# Distance to the site's neighbours, maximum gap near the Fermi level and change in volume per atom for a set of point defects in crystals that contain titanium

The table below lists the distance to the site's neighbours, maximum gap near the Fermi level and change in volume per atom of 12 point defects in crystals that contain titanium. I calculated all values with PBEsol in VASP 6.6.1.

\begin{tabular}{lrrrrr}
\hline
crystal & crystal structure & defect & mean distance to neighbours (Å) & max. gap near the Fermi level (eV) & change in volume (\%) \\
\hline
La2TiZnO6 & R-3 & Ba-doped, cell of 30 atoms & 2.645 & 3.03 & 0.815 \\
TiRuTe & half-Heusler & As-doped, cell of 24 atoms & 2.575 & 0.68 & -1.241 \\
MgTiBi2S6 & R3 & Zn-doped, cell of 30 atoms & 2.563 & 0.77 & -3.451 \\
PbTiO3 & P4mm & 12.5\% Ga & 2.542 & 0.99 & 1.702 \\
ZrHf2TiO8 & I-4 & La-doped, cell of 48 atoms & 2.339 & 3.41 & 2.448 \\
TiSiC2 & R3m & 3.85\% P & 2.273 & 1.13 & 2.077 \\
BaTiO3 & cubic perovskite & Zr-doped, cell of 40 atoms & 2.077 & 1.79 & 2.033 \\
MgTiO3 & R3c & Sb-doped, cell of 40 atoms & 2.021 & 2.78 & 1.763 \\
Sn2TiO4 & P4\_2/mbc & Ga-doped, cell of 28 atoms & 2.008 & 0.99 & -1.689 \\
NaTi2BiO6 & R3 & 25\% Nb & 1.993 & 2.45 & 1.169 \\
TiC & zinc blende & 25\% N & 1.986 & 0.31 & -2.583 \\
HfTiO4 & I-4m2 & Ga-doped, −1.6\% biaxial strain in the (001) plane, cell of 30 atoms & 1.978 & 2.82 & 0.080 \\
\hline
\end{tabular}

Of all entries, Ba-doped La2TiZnO6 has the largest distance to the site's neighbours, at 2.645 Å, and Ga-doped HfTiO4 the smallest, at 1.978 Å. Among these crystals, knowing the change in volume per atom tells me little about the distance to the site's neighbours.